**Computed density and minimum direct gap for crystals of two elements**

The table lists density and minimum direct gap for 12 crystals of two elements, calculated with PBE in VASP.

| crystal | structure | density (g/cm³) | minimum direct gap (eV) |
|---|---|---|---|
| MgF2 | P4_2/mnm | 3.1 | 6.85 |
| GeO2 | C2 | 2.9 | 3.53 |
| Ta2O5 | C2/c | 8.4 | 3.24 |
| MgTe | rock salt | 4.7 | 2.10 |
| Rb2Se | antifluorite | 3.1 | 2.07 |
| Cr2O3 | R-3c | 5.1 | 1.61 |
| Au2O3 | Fdd2 | 10.6 | 1.10 |
| InBr | CsCl type | 5.0 | 1.09 |
| PbTe | rock salt | 7.9 | 0.83 |
| Si5Ge | P31m | 2.8 | 0.76 |
| Si5Ge | Pmma | 2.8 | 0.71 |
| Si5Ge3 | Cm | 3.4 | 0.38 |

For the 4 crystals that contain germanium, the mean density comes to 3.0 g/cm³. The other crystals give 6.0 g/cm³. No clear link between density and minimum direct gap appears in these data.